## Table of density of states near the Fermi level, mean nearest-neighbour distance and surface energy for films with (010) faces

This exercise uses 9 films with (010) faces. Their density of states near the Fermi level, mean nearest-neighbour distance and surface energy come from calculations with LDA in Quantum ESPRESSO.

| crystal | crystal structure | film | DOS within 0.2 eV of the Fermi level (states/eV per atom) | mean nearest-neighbour distance (Å) | surface energy (J/m²) |
|---|---|---|---|---|---|
| TiAl2(010) | Cmmm | 12.0 Å | 0.458 | 2.68 | 1.82 |
| NbMo5(010) | Cmmm | 6.7 Å | 0.968 | 2.66 | 3.36 |
| ZnAg3(010) | C2/m | 7.1 Å | 0.335 | 2.64 | 1.38 |
| WMo4(010) | Fmmm | 8.8 Å | 0.911 | 2.63 | 3.29 |
| TiMo(010) | Cmmm | 4.6 Å | 1.113 | 2.60 | 2.59 |
| ZrTiSi4(010) | Pmmn | 5.4 Å | 0.499 | 2.48 | 1.98 |
| TiVSi4(010) | Amm2 | 6.9 Å | 0.520 | 2.42 | 2.14 |
| PdS2(010) | Pbca | 8.4 Å | 0.339 | 2.14 | 0.81 |
| FeNiB2(010) | Amm2 | 7.0 Å | 0.641 | 1.91 | 3.57 |

Crystals with a higher density of states near the Fermi level mostly have a higher surface energy as well. TiMo(010) has a higher density of states near the Fermi level than FeNiB2(010) (1.113 states/eV per atom against 0.641 states/eV per atom). Yet its surface energy is lower: 2.59 J/m² against 3.57 J/m². FeNiB2(010) has the highest surface energy in the table, 3.57 J/m². The lowest surface energy belongs to PdS2(010), with 0.81 J/m².